Net spin moment per atom, mean nearest-neighbour distance and formation energy in crystals of space group F-43m

We calculated the net spin moment per atom, mean nearest-neighbour distance and formation energy of 11 crystals of space group F-43m. The method was PBEsol. The program was VASP. The results are collected in the table below.

```
crystal,net moment per atom (μB),mean nearest-neighbour distance (Å),formation energy (eV/atom)
Co5O8,0.383,1.86,-1.0850
ZnCdNi4O8,0.282,1.95,-0.9692
CaFePbBiO6,0.289,2.09,-1.4541
SrFePbBiO6,0.293,2.10,-1.5188
CsRbMnF6,0.333,2.10,-2.7264
V4GaSe8,0.384,2.41,-0.7503
MnCoNiGe,1.124,2.46,-0.2178
ScHfMn4,0.306,2.56,-0.2336
MnNiPtGe,0.986,2.59,-0.2283
KLiMoCl6,0.222,2.59,-1.2854
YScFe4,0.892,2.61,-0.1746
```

Let us start with the net spin moment per atom. MnCoNiGe has the largest net spin moment per atom in the table, at 1.124 μB. KLiMoCl6 has the smallest, at 0.222 μB. There is a tendency in the table. Crystals with a higher formation energy generally show a larger net spin moment per atom. It holds for most crystals, but not necessarily for all. Take ZnCdNi4O8 and CsRbMnF6 as a counterexample. Their formation energy values are -0.9692 eV/atom and -2.7264 eV/atom. Their net spin moment per atom values are 0.282 μB and 0.333 μB. So ZnCdNi4O8 has the higher formation energy, but its net spin moment per atom is smaller. Let us compare averages. The 3 crystals that contain nickel have a mean net spin moment per atom of 0.797 μB. The rest have a mean net spin moment per atom of 0.388 μB.